## Calculated mean nearest-neighbour distance and surface energy across films with (110) faces

For 9 films with (110) faces, the table reports mean nearest-neighbour distance and surface energy. All entries come from SevenNet-l3i5 calculations run in SevenNet.

| crystal | crystal structure | film | mean nearest-neighbour distance (Å) | surface energy (J/m²) |
|---|---|---|---|---|
| ZnRu2Ge(110) | P4/mmm | 8.4 Å | 2.633 | 1.5 |
| VWSi4(110) | C2/m | 11.9 Å | 2.515 | 1.8 |
| MnAl2Ni(110) | P4/mmm | 5.9 Å | 2.495 | 1.6 |
| Al2CoRu(110) | P4/mmm | 8.2 Å | 2.466 | 2.0 |
| GaAgSe2(110) | I-42d | 6.3 Å | 2.437 | 0.3 |
| NiPtSi(110) | half-Heusler | 5.9 Å | 2.364 | 1.3 |
| GaCuSe2(110) | I-42d | 4.0 Å | 2.361 | 0.3 |
| BaFe2S3(110) | Cmcm | 13.5 Å | 2.329 | 0.2 |
| NiCuSe2S2(110) | P2/m | 11.6 Å | 2.276 | 0.1 |

At 2.0 J/m², the surface energy of Al2CoRu(110) is the highest listed. NiCuSe2S2(110) sits at the other end with 0.1 J/m². As a rule, though not always, the entries with a higher surface energy also show a larger mean nearest-neighbour distance.

For Al2CoRu(110) (surface energy 2.0 J/m², mean nearest-neighbour distance 2.466 Å) and ZnRu2Ge(110) (surface energy 1.5 J/m², mean nearest-neighbour distance 2.633 Å), the tendency fails: the higher surface energy belongs to Al2CoRu(110), yet its mean nearest-neighbour distance is smaller. Of the entries, 3 contain selenium. Their mean surface energy is 0.2 J/m², against 1.4 J/m² for the remainder.